Here are gap between filled and empty levels and maximum atomic spin moment for 7 point defects in crystals that contain aluminium. None of these are measured. They were calculated with PBE+D3(BJ) in CP2K. The structures used here come from an earlier relaxation with PBE.

| crystal | crystal structure | defect | gap between filled and empty levels (eV) | max. spin moment of an atom (μB) |
|---|---|---|---|---|
| AlIn2As3 | I-4m2 | In vacancy, cell of 29 atoms | 0.00 | 0.2 |
| AlP | zinc blende | P vacancy, cell of 53 atoms | 0.00 | 0.2 |
| AlGaCu2S4 | P-3m1 | F interstitial, cell of 33 atoms | 0.00 | 0.2 |
| La2AlGaO6 | R-3 | Pb-doped, cell of 40 atoms | 0.40 | 0.4 |
| Al2GaInO6 | R3 | In vacancy, cell of 39 atoms | 0.07 | 0.6 |
| AlN | wurtzite | H interstitial, cell of 37 atoms | 0.10 | 0.6 |
| Ga3AlN4 | P-43m | Ga vacancy, cell of 31 atoms | 0.44 | 0.7 |

- Gap between filled and empty levels and maximum atomic spin moment tend to go together. Where the gap between filled and empty levels is larger, the maximum atomic spin moment is usually larger too.
- Compare Pb-doped La2AlGaO6 with the In vacancy in Al2GaInO6. Pb-doped La2AlGaO6 has the larger gap between filled and empty levels: 0.40 eV against 0.07 eV. Its maximum atomic spin moment is smaller, though: 0.4 μB against 0.6 μB.
- Split the table in two. The 4 crystals that contain gallium have a mean gap between filled and empty levels of 0.23 eV. The rest have a mean of 0.03 eV.